Calculations with HSE06@PBE in GPAW gave the minimum direct gaps of 8 crystals that contain aluminium, which are collected in the table below. Relaxation of the crystal structures had been carried out beforehand with r2SCAN. The column of mean atomic mass followed from the formula alone and was not part of the calculated results.

| crystal | structure | mean atomic mass (u) | minimum direct gap (eV) |
|---|---|---|---|
| Al3Ga2InSb6 | Pm | 89 | 1.12 |
| Al2InAsP2 | Cm | 51 | 2.41 |
| YAl2BiO6 | P-3m1 | 45 | 3.73 |
| Al5GaN6 | P3m1 | 24 | 4.86 |
| La2LuAlO6 | P-6m2 | 58 | 5.24 |
| SrHfAl2O6 | R32 | 42 | 5.64 |
| NaAlSi2O6 | C2/c | 20 | 7.44 |
| RbAlF4 | P4/mmm | 31 | 9.82 |

No crystal in the table exceeded RbAlF4 in minimum direct gap (9.82 eV), and none fell below Al3Ga2InSb6 (1.12 eV). On the whole, where the mean atomic mass was higher, the minimum direct gap was smaller. This tendency did not hold for La2LuAlO6 and YAl2BiO6. Although La2LuAlO6 had the higher mean atomic mass (58 u against 45 u), its minimum direct gap of 5.24 eV was larger than the 3.73 eV of YAl2BiO6.